### Band gap, electron affinity and ionisation energy for films with (11-20) faces that contain phosphorus

The band gap, electron affinity and ionisation energy below were calculated for 6 films with (11-20) faces that contain phosphorus with SCAN, using VASP. Structural relaxation used a different method, PBEsol.

```
crystal           crystal structure    film  band gap (eV)  electron affinity (eV)  ionisation energy (eV)
BiP(11-20)                      R3m  12.2 Å            0.2                     4.4                    4.62
B2PN(11-20)                    P3m1   8.6 Å            1.0                     3.8                    4.84
AlGa3AsP3(11-20)                R3m   7.8 Å            1.4                     4.2                    5.58
AlIn2AsP2(11-20)               P3m1   4.1 Å            2.1                     3.6                    5.71
Al2GaInP4(11-20)               P3m1   9.8 Å            1.8                     3.9                    5.73
Al2SbP(11-20)                   R3m   4.1 Å            2.1                     3.7                    5.76
```

Crystals with a larger electron affinity mostly have a smaller band gap. Compare AlGa3AsP3(11-20) with B2PN(11-20). With 4.2 eV, AlGa3AsP3(11-20) has the larger electron affinity (against 3.8 eV), yet its band gap of 1.4 eV is larger than the 1.0 eV of B2PN(11-20). The largest electron affinity belongs to BiP(11-20) (4.4 eV), the smallest to AlIn2AsP2(11-20) (3.6 eV).